We calculated the density of states near the Fermi level and work function of 10 films with (110) faces with RPBE in VASP 6.6.1. The results are collected in the table below. The crystal structures were relaxed beforehand with a different method, PBEsol.

\begin{tabular}{lrrrr}
\hline
crystal & crystal structure & film & DOS within 0.2 eV of the Fermi level (states/eV per atom) & work function (eV) \\
\hline
CoCu3(110) & P4/mmm & 7.0 Å & 0.7 & 4.320 \\
Fe(110) & bcc & 9.9 Å & 1.1 & 4.647 \\
LaAu(110) & CsCl type & 5.3 Å & 1.2 & 2.571 \\
SrZn2Ag(110) & P4/mmm & 9.7 Å & 0.6 & 2.833 \\
TaC(110) & rock salt & 11.0 Å & 0.4 & 3.893 \\
ZrTiS2(110) & P4mm & 9.8 Å & 0.7 & 3.068 \\
Al2CoIr(110) & Heusler & 12.4 Å & 0.4 & 4.805 \\
ZnNi(110) & P4/mmm & 11.3 Å & 0.4 & 4.359 \\
CoNiPd2(110) & Pmm2 & 10.6 Å & 1.2 & 4.816 \\
Mg2CdAu(110) & Heusler & 7.1 Å & 0.4 & 3.892 \\
\hline
\end{tabular}

Of all crystals in the table, CoNiPd2(110) has the largest work function and LaAu(110) the smallest. In this table, the work function and the density of states near the Fermi level show no clear relation. If we take the 3 crystals that contain cobalt, their average work function is 4.647 eV. The remaining crystals average 3.609 eV. Although Al2CoIr(110) and CoNiPd2(110) are almost equal in work function (4.805 eV, 4.816 eV), they differ clearly in density of states near the Fermi level (0.4 states/eV per atom, 1.2 states/eV per atom).